### The band gaps of crystals that contain tantalum

For 12 crystals that contain tantalum, the table gives the band gaps. These are calculated values, obtained with HSE06@PBE in GPAW. All calculations start from structures relaxed with PBE. Only the mean atomic mass is not a calculated result. It is obtained from the chemical formula.

| crystal | band gap (eV) | mean atomic mass (u) |
|---|---|---|
| TaSbS5 (Pm) | 1.31 | 66.1 |
| BaSrTaInO6 (I4/mmm) | 2.53 | 61.7 |
| TaGaSn2O6 (P4/mmm) | 2.59 | 58.4 |
| Rb3Ta2NbO9 (P-3m1) | 3.60 | 57.0 |
| Ca2Ta2O7 (Fd-3m) | 4.24 | 50.4 |
| Y2TaNbO8 (Immm) | 4.34 | 48.3 |
| TaNbAs2O10 (Pmc2_1) | 4.65 | 41.7 |
| Lu6TaNbO14 (C2/m) | 5.05 | 70.3 |
| TaAlO4 (I4_1/a) | 5.53 | 45.3 |
| Li2TaNbO6 (C2/m) | 5.71 | 38.4 |
| KTaO3 (Cmcm) | 5.86 | 53.6 |
| Li7TaO6 (R3) | 6.30 | 23.3 |

In general, crystals with a higher mean atomic mass have a smaller band gap, although the relation is only approximate. One exception is Lu6TaNbO14, with a mean atomic mass of 70.3 u and a band gap of 5.05 eV, compared with Rb3Ta2NbO9, with a mean atomic mass of 57.0 u and a band gap of 3.60 eV. Its mean atomic mass is higher, but its band gap is larger. Of all the crystals listed, Li7TaO6 has the largest band gap (6.30 eV) and TaSbS5 the smallest (1.31 eV).